Listed here are 8 crystals of space group Ima2 with their volume per atom, effective electron mass and formation energy, as calculated with r2SCAN in the unnamed plane-wave code.

| crystal | volume per atom (Å³) | electron mass (mₑ) | formation energy (eV/atom) |
|---|---|---|---|
| YInTeSe | 30.25 | 0.5 | −1.11 |
| Tl2SeS | 28.12 | 0.3 | −0.36 |
| Al2AsP | 21.68 | 0.3 | −0.68 |
| HfPbN2 | 18.04 | 0.4 | −0.84 |
| Ba2In2O5 | 17.03 | 0.3 | −2.32 |
| Lu2SO2 | 16.33 | 0.5 | −3.28 |
| Sr2In2O5 | 15.60 | 0.3 | −2.36 |
| Ca2In2O5 | 14.17 | 0.4 | −2.38 |

No crystal here exceeds the volume per atom of YInTeSe, which is 30.25 Å³, and none falls below that of Ca2In2O5, which is 14.17 Å³. Where one crystal has a larger volume per atom than another, its formation energy is usually higher too.

The formation energy of YInTeSe is lower than that of Al2AsP (−1.11 eV/atom against −0.68 eV/atom), even though YInTeSe has the larger volume per atom (30.25 Å³ against 21.68 Å³). In the series Ca2In2O5 14.17 Å³, Sr2In2O5 15.60 Å³, Ba2In2O5 17.03 Å³ a single element is replaced by the next one down its group each time, and each replacement raises the volume per atom. Averaged over the 4 crystals that contain oxygen, the volume per atom comes to 15.78 Å³, against 24.52 Å³ for the rest.